Basal-plane Drude plasma energy and formation energy of crystals that contain iridium

Below are the basal-plane Drude plasma energy and formation energy of 10 crystals that contain iridium. The values are results of PBEsol calculations carried out with the unnamed plane-wave code.

```
crystal   structure  basal-plane Drude plasma energy (eV)  formation energy (eV/atom)
YIr2Si2      I4/mmm                                 3.821                       −1.13
TaAlIr2      P4/mmm                                 6.662                       −0.82
TiTaIr2      P4/mmm                                 5.822                       −0.72
NbAl2Ir      P4/mmm                                 6.079                       −0.50
VIrRuGe        P4mm                                 5.833                       −0.26
Ga2CuIr      P4/mmm                                 4.388                       −0.21
IrRu         P4/mmm                                10.084                       −0.03
RhIr           R-3m                                 9.971                       −0.02
NiIr           R-3m                                 7.632                        0.03
CuPtIrRu       P3m1                                 6.929                        0.07
```

The formation energy is highest for CuPtIrRu (0.07 eV/atom) and lowest for YIr2Si2 (−1.13 eV/atom). A higher formation energy usually goes together with a higher basal-plane Drude plasma energy in this table.

The trend is broken by Ga2CuIr and TaAlIr2. With −0.21 eV/atom, Ga2CuIr has a higher formation energy than TaAlIr2 with −0.82 eV/atom, but the basal-plane Drude plasma energy of Ga2CuIr (4.388 eV) is lower than that of TaAlIr2 (6.662 eV). CuPtIrRu and IrRu form another exception. Although CuPtIrRu has a higher formation energy than IrRu (0.07 eV/atom and −0.03 eV/atom), the basal-plane Drude plasma energy of CuPtIrRu (6.929 eV) is lower than that of IrRu (10.084 eV). The mean formation energy is −0.07 eV/atom for the 3 crystals that contain ruthenium and −0.48 eV/atom for all other crystals in the table.